# Crystals that contain niobium, calculated densities of states near the Fermi level

For 7 crystals that contain niobium, the densities of states near the Fermi level were computed at the mBEEF level in VASP 6.6.1 and are listed here. The crystal structures had been relaxed with r2SCAN before these calculations. The mean atomic mass in the table was taken from the formula, not calculated.

\begin{tabular}{lrrr}
\hline
crystal & structure & mean atomic mass (u) & DOS within 0.2 eV of the Fermi level (states/eV per atom) \\
\hline
HfTaNb2C2 & P3m1 & 94.88 & 0.60 \\
TaNb2WC2 & P3m1 & 95.77 & 0.34 \\
NbV2C & Cmcm & 51.70 & 0.47 \\
TaNb2MoC2 & P3m1 & 81.12 & 0.35 \\
Nb4Sn3 & I4/mmm & 103.96 & 0.65 \\
TiTaNb2C2 & P3m1 & 73.11 & 0.63 \\
NbS & NiAs type & 62.48 & 0.65 \\
\hline
\end{tabular}

The mean atomic mass did not follow the density of states near the Fermi level in any clear way here. These calculations said nothing about whether each crystal can be made. Some are known only on paper.